# Results for crystals that contain iron: formation energy, density and volume per atom

For each of 11 crystals that contain iron, the table gives formation energy, density and volume per atom. Values are results of MACE-MPA-0 calculations carried out with MACE 0.3.16.

| crystal | formation energy (eV/atom) | density (g/cm³) | volume per atom (Å³) |
|---|---|---|---|
| FeCo2S4 (spinel) | -0.43 | 5.00 | 14.321 |
| Cr3FeSi4 (R3) | -0.35 | 5.51 | 12.209 |
| FeNiB2 (Amm2) | -0.27 | 7.22 | 7.827 |
| TiFeCo2 (Heusler) | -0.22 | 7.49 | 12.280 |
| V3Fe3Sn2 (P-6m2) | 0.04 | 7.82 | 14.808 |
| GaFe6Ge2 (P-62m) | -0.05 | 8.06 | 12.591 |
| MnFe3 (P-6m2) | 0.04 | 8.97 | 10.291 |
| FePd (CsCl type) | 0.06 | 9.39 | 14.352 |
| FePtSe2 (P-3m1) | -0.05 | 9.72 | 17.460 |
| FeNiRu2 (C2/m) | 0.14 | 10.26 | 12.813 |
| Fe3CoNi5Pt3 (Pmm2) | -0.15 | 12.19 | 12.544 |

Fe3CoNi5Pt3 has the highest density in this set (12.19 g/cm³). The lowest value is that of FeCo2S4 (5.00 g/cm³). The density and the formation energy broadly rise together: a higher density usually comes with a higher formation energy. A counterexample is Fe3CoNi5Pt3 against V3Fe3Sn2: its density is higher (12.19 g/cm³ against 7.82 g/cm³), but its formation energy of -0.15 eV/atom is lower than the 0.04 eV/atom of V3Fe3Sn2.